# Table of mean nearest-neighbour distance, elastic constant C13, elastic constant C12 and elastic constant C33 for crystals of space group P31m

For 17 crystals of space group P31m, the mean nearest-neighbour distance, elastic constant C13, elastic constant C12 and elastic constant C33 were calculated with MACE-MPA-0 using MACE. The values are given below.

| crystal | mean nearest-neighbour distance (Å) | C13 (GPa) | C12 (GPa) | C33 (GPa) |
|---|---|---|---|---|
| Cd2BiAsTe6 | 2.88 | 19.07 | 27 | 21.56 |
| YSc3Ga3In2As9 | 2.72 | 56.86 | 51 | 113.44 |
| Cd2BiTe6N | 2.62 | 2.19 | 12 | 5.81 |
| YSc3Ga3In2P9 | 2.61 | 65.17 | 62 | 143.88 |
| Zn6Te5Se | 2.61 | 26.23 | 37 | 92.71 |
| Zr5Mn5Si6 | 2.53 | 70.57 | 58 | 159.08 |
| Al3Ga2InP6 | 2.40 | 45.76 | 65 | 172.97 |
| V5Mn5Si6 | 2.39 | 66.84 | 125 | 298.68 |
| GePb6C5 | 2.34 | 39.24 | 51 | 143.49 |
| ZrAlN | 2.12 | 109.18 | 133 | 203.29 |
| Cd5CuO6 | 2.11 | 80.39 | 91 | 109.65 |
| HfAlN | 2.11 | 128.29 | 125 | 301.56 |
| NbAlN | 2.06 | 168.81 | 206 | 285.45 |
| MgZn2Cd3O6 | 2.05 | 78.91 | 77 | 179.68 |
| CaZn5O6 | 2.02 | 89.23 | 100 | 155.20 |
| Zr2HfSi3C6 | 1.96 | 122.32 | 132 | 236.29 |
| Mg3Si2GeN6 | 1.81 | 71.21 | 80 | 301.41 |

Of all entries, Cd2BiAsTe6 has the largest mean nearest-neighbour distance, at 2.88 Å, while Mg3Si2GeN6 has the smallest mean nearest-neighbour distance, at 1.81 Å. Mean nearest-neighbour distance and elastic constant C13 run roughly against each other: the crystals with a larger mean nearest-neighbour distance mostly have a lower elastic constant C13. An exception is found for HfAlN and Mg3Si2GeN6: HfAlN has the larger mean nearest-neighbour distance of the two (2.11 Å against 1.81 Å), yet its elastic constant C13 is higher (128.29 GPa against 71.21 GPa). A further exception is found for YSc3Ga3In2P9 and GePb6C5: YSc3Ga3In2P9 has the larger mean nearest-neighbour distance of the two (2.61 Å against 2.34 Å), yet its elastic constant C13 is higher (65.17 GPa against 39.24 GPa). NbAlN and CaZn5O6 have almost the same mean nearest-neighbour distance (2.06 Å and 2.02 Å), but clearly differ in elastic constant C13 (168.81 GPa and 89.23 GPa).